The data cover 8 films with (010) faces. Their electron affinity, ionisation energy and band gap were computed in VASP 6.6.1 at the PBEsol level. The structures used here come from an earlier relaxation with r2SCAN.

| crystal | crystal structure | film | electron affinity (eV) | ionisation energy (eV) | band gap (eV) |
|---|---|---|---|---|---|
| CaCl2(010) | Pnnm | 6.5 Å | 2.428 | 7.73 | 5.30 |
| AlBN2(010) | Pmc2_1 | 5.0 Å | 4.105 | 6.11 | 2.01 |
| HfTiS4(010) | Pc | 18.6 Å | 5.354 | 6.00 | 0.65 |
| B4PN3(010) | Cm | 6.8 Å | 4.571 | 5.69 | 1.12 |
| Al2GaAs3(010) | Imm2 | 6.1 Å | 4.882 | 5.22 | 0.34 |
| Al6SbAs3P2(010) | Cm | 18.2 Å | 3.854 | 5.12 | 1.27 |
| Pb5Se2S3(010) | Immm | 6.1 Å | 3.050 | 4.47 | 1.42 |
| Sc2InN3(010) | Immm | 9.2 Å | 2.971 | 4.10 | 1.13 |

The electron affinity ranges from 2.428 eV for CaCl2(010) to 5.354 eV for HfTiS4(010). Crystals with a larger electron affinity mostly have a smaller band gap. This is a tendency, and exceptions occur. AlBN2(010) and Sc2InN3(010) form an exception. The electron affinity of AlBN2(010) is 4.105 eV, against 2.971 eV for Sc2InN3(010). The band gap of AlBN2(010) is 2.01 eV, which is larger than the 1.13 eV of Sc2InN3(010).